The table below lists the formation energy and volume per atom of 12 crystals of space group Im-3m that contain nickel. I calculate all values with PBEsol in Quantum ESPRESSO.

```
crystal,formation energy (eV/atom),volume per atom (Å³)
Al3Ni4Sn,-0.4720,12.643
MnAl3Ni4,-0.4992,11.683
Mn3FeNi12,-0.0935,10.752
Ni3Ru5,0.3995,12.460
Sc3Al4Ni,-0.3391,17.212
Zr4Ni7Ge6,-0.6870,14.208
Ti4Ni7Ge6,-0.5744,13.040
ScAl4Ni3,-0.3026,13.558
Y3Al4Ni,-0.1891,20.522
Al3Ni4Pt,-0.5636,12.049
YAl4Ni3,-0.0618,14.722
Al4Ni3Rh,-0.7294,12.191
```

The volume per atom is largest for Y3Al4Ni, at 20.522 Å³, and smallest for Mn3FeNi12, at 10.752 Å³. Between the formation energy and the volume per atom, this table shows no clear relation.